**Crystals of two elements: Debye temperature, basal-plane thermal expansion coefficient at 300 K and Young's modulus from calculation**

The Debye temperature, basal-plane thermal expansion coefficient at 300 K and Young's modulus shown for these 6 crystals of two elements are calculated values, obtained with r2SCAN in VASP.

```
crystal  structure  elastic Debye temperature (K)  basal-plane thermal expansion coefficient at 300 K (×10⁻⁶/K)  Young's modulus (GPa)
AlN            R3m                            969                                                           3.1                 332.57
TiN       P6_3/mmc                            714                                                           5.0                 276.07
TaPd        P4/mmm                            304                                                           8.8                 210.06
TiSe       WC type                            479                                                          10.0                 210.49
HgS         P3_221                            136                                                          22.8                  27.79
InAu2       I4/mmm                            119                                                          29.8                  37.21
```

As a rule, though not without exceptions, the Young's modulus is higher where the Debye temperature is higher. One pair that goes against it is HgS and InAu2. Although HgS has the higher Debye temperature, 136 K compared with 119 K, its Young's modulus of 27.79 GPa is lower than the 37.21 GPa of InAu2. At the top stands AlN, whose Young's modulus of 332.57 GPa is the highest in the table. At the other end lies HgS, at 27.79 GPa.